**Density of states near the Fermi level and Fermi velocity for a set of elemental crystals**

Listed below are 17 elemental crystals together with their density of states near the Fermi level and Fermi velocity, as calculated in GPAW 26.7.0 at the SCAN level. Before these calculations, the structures were relaxed using PBE, which is not the method used for the values here.

| crystal | structure | DOS within 0.2 eV of the Fermi level (states/eV per atom) | mean Fermi velocity (×10⁵ m/s) |
|---|---|---|---|
| Ag | fcc | 0.26 | 14.49 |
| Ag | hcp | 0.28 | 13.64 |
| Au | bcc | 0.28 | 14.29 |
| Cd | hcp | 0.30 | 11.65 |
| Cu | hcp | 0.32 | 10.06 |
| Al | hcp | 0.40 | 15.62 |
| W | bcc | 0.40 | 8.78 |
| In | bcc | 0.45 | 15.22 |
| Li | hcp | 0.46 | 8.41 |
| Mo | bcc | 0.55 | 8.32 |
| K | bcc | 0.70 | 8.85 |
| K | fcc | 0.73 | 8.55 |
| Fe | bcc | 0.91 | 3.93 |
| Ti | hcp | 0.93 | 3.11 |
| Ru | fcc | 1.05 | 6.90 |
| Ni | fcc | 1.14 | 3.74 |
| Rh | fcc | 1.26 | 6.27 |

The highest density of states near the Fermi level in the table belongs to Rh, at 1.26 states/eV per atom, and the lowest to Ag (fcc), at 0.26 states/eV per atom. As a general trend, a crystal with a higher Fermi velocity tends to have a lower density of states near the Fermi level. One case running against this is Al, whose Fermi velocity (15.62 ×10⁵ m/s) exceeds that of Ag (hcp) (13.64 ×10⁵ m/s) while its density of states near the Fermi level (0.40 states/eV per atom) is higher than that of Ag (hcp) (0.28 states/eV per atom). Averaged over the 5 crystals that have the fcc structure, the density of states near the Fermi level is 0.89 states/eV per atom. For the remaining crystals it is 0.50 states/eV per atom.